Crystals that contain aluminium: median optical transition energy, reflectance at 589 nm and onset of strong absorption

For 9 crystals that contain aluminium, the table gives the median optical transition energy, reflectance at 589 nm and onset of strong absorption that r2SCAN (shifted to the r2SCAN0 gap) calculations in VASP 6.6.1 yield. Unlike the other columns, the mean atomic mass comes from the formula alone, not from the calculations.

```
crystal           mean atomic mass (u)  median optical transition energy (eV)  reflectance at 589 nm (%)  onset of absorption above 10 per μm (eV)
AlGaAu2Se4 (I-4)                   101                                   5.93                       26.2                                     2.855
AlGaCu2Se4 (I-4)                    67                                   7.11                       20.5                                     3.634
AlGaAg2Se4 (I-4)                    79                                   7.14                       18.3                                     3.901
AlGa7C6 (Pm)                        42                                   6.87                       24.1                                     4.030
Al3Ga5C6 (Pm)                       36                                   7.23                       22.5                                     4.371
AlAgSe2 (I-42d)                     73                                   7.59                       16.4                                     4.521
Al3GaC3 (Pm)                        27                                   7.67                       20.2                                     4.930
Li2AlGaSe4 (I-4)                    53                                   7.95                       13.9                                     4.962
Al4C3 (R-3m)                        21                                   7.91                       19.0                                     5.097
```

Crystals with a higher onset of strong absorption mostly have a higher median optical transition energy as well. AlGa7C6 runs against this tendency: its onset of strong absorption is higher than that of AlGaCu2Se4 (4.030 eV against 3.634 eV), yet its median optical transition energy is lower (6.87 eV against 7.11 eV). In the series AlGaCu2Se4 7.11 eV, AlGaAg2Se4 7.14 eV, AlGaAu2Se4 5.93 eV, only one element changes, moving down its group, but the median optical transition energy neither rises nor falls throughout. Of all entries, Li2AlGaSe4 has the highest median optical transition energy, at 7.95 eV, and AlGaAu2Se4 the lowest median optical transition energy, at 5.93 eV.